Minimum direct gap, electron affinity and ionisation energy computed for films that contain germanium

The table lists the minimum direct gap, electron affinity and ionisation energy of 7 films that contain germanium, calculated with optB88-vdW in CP2K. Structure relaxation was done separately, with PBEsol, before these runs.

```
crystal	crystal structure	film	minimum direct gap (eV)	electron affinity (eV)	ionisation energy (eV)
SiGe(10-10)	wurtzite	6.8 Å, H-capped	1.2	3.628	4.84
SiGe2Sn(11-20)	R3m	8.2 Å, H-capped	1.3	3.327	4.43
TiGeO4(001)	P2_1/c	7.4 Å	1.9	4.928	6.81
SrAlGeH(11-20)	P3m1	4.2 Å	1.1	3.349	3.84
Si2GeC(010)	Cm	3.4 Å	1.0	3.971	4.89
Ge2Sb2Te5(010)	Cm	6.0 Å	0.6	3.875	4.42
Si2Ge(100)	C2/m	5.8 Å, H-capped	1.6	3.450	5.10
```

Compared pair by pair, the crystal whose minimum direct gap is larger usually has the higher ionisation energy too. The tendency does not hold for SiGe2Sn(11-20) and Si2GeC(010). Although SiGe2Sn(11-20) has a larger minimum direct gap (1.3 eV against 1.0 eV), its ionisation energy of 4.43 eV is lower than the 4.89 eV of Si2GeC(010).